Crystals of three elements and their effective hole mass and minimum direct gap

The effective hole mass and minimum direct gap given below for 13 crystals of three elements were obtained from r2SCAN calculations performed with GPAW. The crystal structures had previously been relaxed with PBE+D3(BJ).

```
crystal  structure  hole mass (mₑ)  minimum direct gap (eV)
YIO         P4/nmm             0.7                    4.184
LiAlBr4       Cmmm             1.1                    3.046
TaAsCl8         P2             2.1                    2.546
LiScBr4       Cmmm             1.3                    2.450
CdHgBr4      P-4m2             0.8                    2.160
Ga4SeS3       P3m1             0.4                    1.888
WSeS         P-3m1             0.7                    1.839
MoSeS        P-3m1             0.8                    1.681
WMoS4        P-6m2             0.6                    1.641
W2Se3S        P3m1             0.7                    1.419
GaInS2      P6_3mc             0.4                    1.406
In4SeS3       P3m1             0.3                    1.056
Hf3TiS8       P2/m             0.6                    0.580
```

In most cases, a crystal whose effective hole mass is larger also has a minimum direct gap that is larger. The trend does not hold for W2Se3S and Ga4SeS3. The effective hole mass is larger for W2Se3S (0.7 mₑ) than for Ga4SeS3 (0.4 mₑ), but the minimum direct gap of W2Se3S, 1.419 eV, is smaller than the 1.888 eV of Ga4SeS3. A comparison of LiScBr4 with YIO gives a further counter-example. Despite its larger effective hole mass (1.3 mₑ, against 0.7 mₑ for YIO), LiScBr4 shows a minimum direct gap of 2.450 eV, which is smaller than the value of 4.184 eV obtained for YIO. The mean minimum direct gap is 1.439 eV for the 8 crystals that contain sulfur and 2.877 eV for those that do not. YIO shows the largest minimum direct gap of all entries, 4.184 eV. At the other end of the range lies Hf3TiS8, with 0.580 eV.